**Results for films that contain silver, density of states near the Fermi level and work function**

The table below gives the density of states near the Fermi level and work function of 7 films that contain silver, all calculated with WC in SIESTA. The structures used here were relaxed beforehand with PBEsol.

| crystal | crystal structure | film | DOS within 0.2 eV of the Fermi level (states/eV per atom) | work function (eV) |
|---|---|---|---|---|
| TiAl5AgW2(010) | Fmm2 | 6.7 Å | 0.83 | 4.26 |
| AgAuPt2(010) | C2/m | 5.6 Å | 0.83 | 4.88 |
| Ni3Cu4Ag2(010) | – | 11 Å, Ag at the surface | 0.74 | 4.69 |
| AgAu2(010) | Immm | 6.1 Å | 0.28 | 4.91 |
| CoAg(11-20) | WC type | 8.0 Å | 1.06 | 4.06 |
| AlAg(11-20) | R-3m | 7.3 Å | 0.33 | 4.29 |
| ScAg(110) | CsCl type | 14.4 Å | 0.99 | 3.12 |

In most cases, the crystal with the larger work function has the lower density of states near the Fermi level. An exception is AgAuPt2(010): its work function is larger than that of AlAg(11-20) (4.88 eV against 4.29 eV), yet its density of states near the Fermi level is higher (0.83 states/eV per atom against 0.33 states/eV per atom).

The density of states near the Fermi level is highest for CoAg(11-20) (1.06 states/eV per atom) and lowest for AgAu2(010) (0.28 states/eV per atom). TiAl5AgW2(010) and AlAg(11-20) have nearly the same work function (4.26 eV and 4.29 eV) but clearly different densities of states near the Fermi level (0.83 states/eV per atom and 0.33 states/eV per atom).